**Computed volume per atom and minimum direct gap of crystals that contain oxygen**

Calculations with CP2K 2026.2 at the PBE+D3 level supply the volume per atom and minimum direct gap of the 12 crystals that contain oxygen assembled in the table.

| crystal | structure | volume per atom (Å³) | minimum direct gap (eV) |
|---|---|---|---|
| Li3BrO | Pm-3m | 12.13 | 4.7 |
| BaSrBi4O12 | P2/m | 17.64 | 1.2 |
| GaInO2 | R3m | 15.49 | 0.3 |
| AlClO | Pmmn | 15.07 | 5.9 |
| Bi2S2O | P4/nmm | 22.32 | 0.9 |
| LiHO | P4/nmm | 8.43 | 4.2 |
| Cs2O | R-3m | 35.32 | 1.3 |
| AlNO4 | I-4 | 11.02 | 6.3 |
| AlGaIn2O6 | P-6m2 | 11.59 | 1.9 |
| Mg3ZnO4 | Pm-3m | 9.73 | 3.2 |
| KIO3 | R3m | 18.42 | 1.8 |
| CeO2 | fluorite | 13.49 | 2.2 |

At one end of the range of volumes per atom stands Cs2O with 35.32 Å³, at the other LiHO with 8.43 Å³. Taken together, the entries show the minimum direct gap falling as the volume per atom grows in most cases, so that a larger volume per atom mostly goes with a smaller minimum direct gap. One pair that goes against it is AlClO and AlGaIn2O6. Although AlClO has the larger volume per atom, 15.07 Å³ compared with 11.59 Å³, its minimum direct gap of 5.9 eV is larger than the 1.9 eV of AlGaIn2O6.